This entry collects gap between filled and empty levels and defect formation energy for 10 point defects in crystals that contain phosphorus. The values come from PBEsol calculations carried out in the unnamed plane-wave code.

| crystal | crystal structure | defect | gap between filled and empty levels (eV) | defect formation energy (eV) |
|---|---|---|---|---|
| AlGa2SbP2 | Imm2 | Ga vacancy (next to 4 P), −2.25% biaxial strain in the (001) plane, cell of 29 atoms | 0.000 | 3.10 |
| PH4F | P6_3mc | H vacancy (next to 1 F), cell of 35 atoms | 1.005 | 2.04 |
| Al2In5P7 | R3m | O interstitial, cell of 43 atoms | 1.070 | −2.43 |
| Al5GaAs3P3 | P3m1 | As-on-P antisite (site 3 of 3), cell of 48 atoms | 1.173 | 0.27 |
| Al4As3P | Amm2 | P interstitial, cell of 65 atoms | 0.050 | 2.66 |
| GaIn3P4 | Cm | In-on-Ga antisite, cell of 32 atoms | 0.729 | 0.29 |
| Al5Ga2InAs2P6 | P1 | As-on-P antisite (site 6 of 6), cell of 32 atoms | 1.401 | 0.23 |
| AlP | zinc blende | P vacancy, cell of 53 atoms | 0.000 | 4.16 |
| Al6Sb3As2P | Pm | As vacancy (site 1 of 2), cell of 47 atoms | 0.000 | 3.44 |
| GaIn2P3 | P3m1 | In-on-Ga antisite (site 2 of 2), cell of 36 atoms | 0.621 | 0.19 |

There is a broad tendency for the gap between filled and empty levels to fall as the defect formation energy rises, with some exceptions. The tendency does not hold for the H vacancy in PH4F and the In-on-Ga antisite in GaIn2P3. Although the H vacancy in PH4F has a higher defect formation energy (2.04 eV, against 0.19 eV for the In-on-Ga antisite in GaIn2P3), its gap between filled and empty levels of 1.005 eV is larger than the 0.621 eV of the In-on-Ga antisite in GaIn2P3. Splitting the table, the 4 crystals that contain indium give a mean gap between filled and empty levels of 0.955 eV, while the others give 0.371 eV.

These are neutral defects, with energies calculated for atoms exchanged with the pure elements.